**Density of states near the Fermi level and volume per atom in crystals of space group Amm2, computed values**

The table lists density of states near the Fermi level and volume per atom for 18 crystals of space group Amm2, all calculated at the PBEsol level with VASP.

```json
[
  {"crystal": "Mn2Fe5Pt", "DOS within 0.2 eV of the Fermi level (states/eV per atom)": 1.27, "volume per atom (Å³)": 11.63},
  {"crystal": "Ni2CuAgPd2", "DOS within 0.2 eV of the Fermi level (states/eV per atom)": 1.20, "volume per atom (Å³)": 15.11},
  {"crystal": "Fe3Ni2Re3", "DOS within 0.2 eV of the Fermi level (states/eV per atom)": 0.90, "volume per atom (Å³)": 11.98},
  {"crystal": "La2AuPt", "DOS within 0.2 eV of the Fermi level (states/eV per atom)": 0.82, "volume per atom (Å³)": 25.39},
  {"crystal": "LaHfCoAu", "DOS within 0.2 eV of the Fermi level (states/eV per atom)": 0.80, "volume per atom (Å³)": 20.24},
  {"crystal": "Ni5IrWMo", "DOS within 0.2 eV of the Fermi level (states/eV per atom)": 0.79, "volume per atom (Å³)": 12.06},
  {"crystal": "Ca2GaSb", "DOS within 0.2 eV of the Fermi level (states/eV per atom)": 0.66, "volume per atom (Å³)": 26.99},
  {"crystal": "CdCoB2", "DOS within 0.2 eV of the Fermi level (states/eV per atom)": 0.55, "volume per atom (Å³)": 10.70},
  {"crystal": "Zr3Hf3Al2N2", "DOS within 0.2 eV of the Fermi level (states/eV per atom)": 0.52, "volume per atom (Å³)": 16.71},
  {"crystal": "TiTaAl4", "DOS within 0.2 eV of the Fermi level (states/eV per atom)": 0.42, "volume per atom (Å³)": 15.67},
  {"crystal": "NiCu3Ag2Sn2", "DOS within 0.2 eV of the Fermi level (states/eV per atom)": 0.40, "volume per atom (Å³)": 15.12},
  {"crystal": "VWO5", "DOS within 0.2 eV of the Fermi level (states/eV per atom)": 0.39, "volume per atom (Å³)": 12.44},
  {"crystal": "TaW2MoP4", "DOS within 0.2 eV of the Fermi level (states/eV per atom)": 0.38, "volume per atom (Å³)": 14.53},
  {"crystal": "NiCu2Ag3Sb2", "DOS within 0.2 eV of the Fermi level (states/eV per atom)": 0.36, "volume per atom (Å³)": 16.33},
  {"crystal": "In4Ag3", "DOS within 0.2 eV of the Fermi level (states/eV per atom)": 0.35, "volume per atom (Å³)": 21.06},
  {"crystal": "In2Cu3Bi", "DOS within 0.2 eV of the Fermi level (states/eV per atom)": 0.34, "volume per atom (Å³)": 19.03},
  {"crystal": "Ni2Pd4Ge3", "DOS within 0.2 eV of the Fermi level (states/eV per atom)": 0.33, "volume per atom (Å³)": 13.78},
  {"crystal": "Cu2Ag3AuSn2", "DOS within 0.2 eV of the Fermi level (states/eV per atom)": 0.27, "volume per atom (Å³)": 16.91}
]
```

At 1.27 states/eV per atom, the density of states near the Fermi level of Mn2Fe5Pt is the highest in the set, while Cu2Ag3AuSn2 sits at the bottom with 0.27 states/eV per atom. The volume per atom and the density of states near the Fermi level do not follow each other in any clear way here. With volumes per atom of 15.11 Å³ and 15.12 Å³, Ni2CuAgPd2 and NiCu3Ag2Sn2 are close, but their densities of states near the Fermi level of 1.20 states/eV per atom and 0.40 states/eV per atom are not.